Mean nearest-neighbour distance and density of crystals that contain nitrogen

Calculated mean nearest-neighbour distance and density for 13 crystals that contain nitrogen follow. Method: PET-OMat-S, program: UPET 0.3.1. Unlike the other columns, mean atomic mass is fixed by the formula.

```
crystal,mean nearest-neighbour distance (Å),density (g/cm³),mean atomic mass (u)
Al3PN2 (P3m1),2.00,2.890,23
Nb2Cr2CN (P2_1/m),2.03,7.537,53
Hf4CN3 (R-3m),2.27,13.407,96
Ti2NbMoN4 (P4/mmm),2.12,6.953,43
AlSiCN (P3m1),1.86,3.179,20
NaGe2N3 (Cmc2_1),1.93,4.624,35
MgHg2N2 (I4/mcm),2.32,8.512,91
Ti3Nb2N5 (I4/mmm),2.14,6.468,40
VMoN2 (P4/mmm),2.11,7.633,44
Zr2HfN3 (Cmcm),2.26,9.314,67
TiRu2WN2 (P4mm),2.04,10.598,77
In4CN3 (Pm-3m),2.37,8.009,64
SnC5N8 (I-4),1.40,3.819,21
```

In most pairs of crystals, the one with the higher mean atomic mass also has the larger mean nearest-neighbour distance. An exception: Nb2Cr2CN has a higher mean atomic mass than Ti3Nb2N5 (53 u, 40 u), while its mean nearest-neighbour distance of 2.03 Å is smaller than the 2.14 Å of Ti3Nb2N5. At the top of the mean nearest-neighbour distance range is In4CN3 with 2.37 Å. At the bottom is SnC5N8 with 1.40 Å.